Computed defect formation energy, maximum shift of a host atom and outward shift of the neighbours for a set of germanium vacancies in crystals that contain germanium

We calculated the defect formation energy, maximum shift of a host atom and outward shift of the neighbours of 10 germanium vacancies in crystals that contain germanium with SevenNet-0, using SevenNet, and the results are collected in the following table.

| crystal | crystal structure | defect | defect formation energy (eV) | max. shift of a host atom (Å) | mean outward shift of neighbours (Å) |
|---|---|---|---|---|---|
| ZnCdGe2O6 | R3 | Ge vacancy (site 1 of 2), cell of 39 atoms | 9.2 | 0.52 | 0.291 |
| Mg2SiGeO6 | R3 | Ge vacancy, cell of 39 atoms | 10.0 | 0.27 | 0.167 |
| Si3Ge3N8 | Pm | Ge vacancy (site 3 of 3), cell of 27 atoms | 8.8 | 0.14 | 0.088 |
| SiGeO4 | Cmmm | Ge vacancy, cell of 23 atoms | 10.9 | 0.16 | 0.083 |
| GeO2 | P3_221 | Ge vacancy, cell of 26 atoms | 6.8 | 0.61 | -0.186 |
| Si7Ge5 | Cm | Ge vacancy (site 2 of 5), cell of 23 atoms | 2.1 | 0.32 | -0.220 |
| Si13Ge3 | Cm | Ge vacancy (site 1 of 3), cell of 31 atoms | 2.1 | 0.33 | -0.243 |
| SiGe | R-3m | Ge vacancy, cell of 51 atoms | 2.2 | 0.32 | -0.309 |
| SiGe7Sn2 | Cm | Ge vacancy (site 7 of 7), cell of 29 atoms | 1.4 | 0.36 | -0.321 |
| Ge | I4_1/amd | Ge vacancy, +1% biaxial strain in the (001) plane, cell of 31 atoms | 1.0 | 0.34 | -0.341 |

For most of the crystals, a higher defect formation energy goes together with a larger outward shift of the neighbours. An exception is the Ge vacancy in SiGeO4: its defect formation energy (10.9 eV) is higher than that of the Ge vacancy in ZnCdGe2O6 (9.2 eV), yet its outward shift of the neighbours (0.083 Å) is smaller than that of the Ge vacancy in ZnCdGe2O6 (0.291 Å). The defect formation energy ranges from 1.0 eV for the Ge vacancy in Ge to 10.9 eV for the Ge vacancy in SiGeO4.